## Niobium vacancies: defect formation energy and density of states near the Fermi level

Here we look at 11 niobium vacancies. The table shows their defect formation energy and density of states near the Fermi level. We calculated these values with PBEsol, using the unnamed plane-wave code.

```
crystal	crystal structure	defect	defect formation energy (eV)	DOS within 0.4 eV of the Fermi level (states/eV per atom)
Ba2CaNb4PbO12	I4/mmm	Nb vacancy, cell of 39 atoms	1.5	0.154
Nb2WCN2	P3m1	Nb vacancy (next to 3 C and 3 N), cell of 23 atoms	4.5	0.223
ZrHf2NbN4	Cmmm	Nb vacancy, cell of 31 atoms	1.5	0.295
Nb2AlC	P6_3/mmc	Nb vacancy, cell of 31 atoms	4.3	0.393
NbTe2	C2/m	Nb vacancy (site 1 of 2), cell of 26 atoms	3.1	0.518
NbWTe4	–	Nb vacancy, sheet, cell of 35 atoms	2.8	0.540
Nb3Mo13	Pm-3m	Nb vacancy, cell of 31 atoms	3.7	0.657
TiNbC	P3m1	Nb vacancy, cell of 26 atoms	4.8	0.827
Nb5W2	I4/mmm	Nb vacancy (site 1 of 3), cell of 34 atoms	3.1	0.950
Ta7Nb9	Pm-3m	Nb vacancy (next to 1 Nb and 7 Ta), cell of 31 atoms	3.1	1.283
TiNbCo4	F-43m	Nb vacancy, cell of 23 atoms	2.8	1.442
```

Let us compare averages. The 3 crystals that contain carbon have a mean defect formation energy of 4.5 eV. The rest have a mean defect formation energy of 2.7 eV. Sorting the crystals by density of states near the Fermi level does not sort them by defect formation energy. No clear link between the two appears here. All defects here are neutral. Their energies assume that atoms are exchanged with the pure elements.